### Crystals that contain tin: densities of states near the Fermi level

For 15 crystals that contain tin, densities of states near the Fermi level were calculated with VASP at the r2SCAN+rVV10 level, and the results are collected below. As input, the calculations used structures previously relaxed with PBEsol. Unlike the other columns, the mean atomic mass comes from the formula and not from the calculations.

| crystal | structure | DOS within 0.2 eV of the Fermi level (states/eV per atom) | mean atomic mass (u) |
|---|---|---|---|
| Ti3Sn | Cmcm | 0.84 | 65.58 |
| Co3Au3Sn2 | Amm2 | 0.60 | 125.64 |
| CoNiSn2 | Pnnm | 0.54 | 88.76 |
| TaSi3SnC3 | P3m1 | 0.48 | 52.49 |
| AuPdSn | I4/mmm | 0.43 | 140.70 |
| SrGeSn | P-6m2 | 0.41 | 92.99 |
| Ni3Sn2Bi2 | Cm | 0.41 | 118.78 |
| AgAuPdSn | Pm | 0.36 | 132.49 |
| AgAuSn3 | C2 | 0.35 | 132.19 |
| Cd3Ag3Sn2 | Pmm2 | 0.29 | 112.28 |
| Cu3Au3Sn2 | Amm2 | 0.25 | 127.37 |
| Si3Sn3Pb4 | Cm | 0.13 | 126.92 |
| Zn2Sn2C3 | R3m | 0.12 | 57.74 |
| GeSn3C2 | Imm2 | 0.07 | 75.46 |
| SnPbSeO2 | P4/mmm | 0.05 | 87.38 |

At 0.84 states/eV per atom, the density of states near the Fermi level of Ti3Sn is the highest in the set, while SnPbSeO2 comes lowest with 0.05 states/eV per atom. Here, mean atomic mass seems unrelated to density of states near the Fermi level.